## Calculated Fermi velocity, formation energy and density of states near the Fermi level for crystals of three elements

We take 6 crystals of three elements and compare their Fermi velocity, formation energy and density of states near the Fermi level, calculated with r2SCAN using VASP. No calculation is needed for the mean atomic mass, since the formula fixes it.

```
crystal	structure	mean Fermi velocity (×10⁵ m/s)	formation energy (eV/atom)	mean atomic mass (u)	DOS within 0.2 eV of the Fermi level (states/eV per atom)
Fe2PtPb	F-43m	5.240	0.183	128.49	0.48
InAgSn	R3m	10.607	0.132	113.80	0.42
Na2AuSn	F-43m	7.636	-0.320	90.41	0.35
Li2CuSb	Heusler	6.158	-0.321	49.80	0.30
Ti2SiGe	Immm	3.680	-0.492	49.11	0.56
TiPd2Sn	Heusler	3.720	-0.614	94.85	0.58
```

A higher formation energy usually comes with a higher mean atomic mass here, with some exceptions. Li2CuSb breaks this: its formation energy is higher than that of TiPd2Sn, -0.321 eV/atom against -0.614 eV/atom, yet its mean atomic mass is lower, 49.80 u against 94.85 u. Fe2PtPb has the highest formation energy in the table, 0.183 eV/atom, while TiPd2Sn has the lowest, -0.614 eV/atom. Na2AuSn and Li2CuSb have nearly the same formation energy, -0.320 eV/atom and -0.321 eV/atom, but clearly different mean atomic masses, 90.41 u and 49.80 u.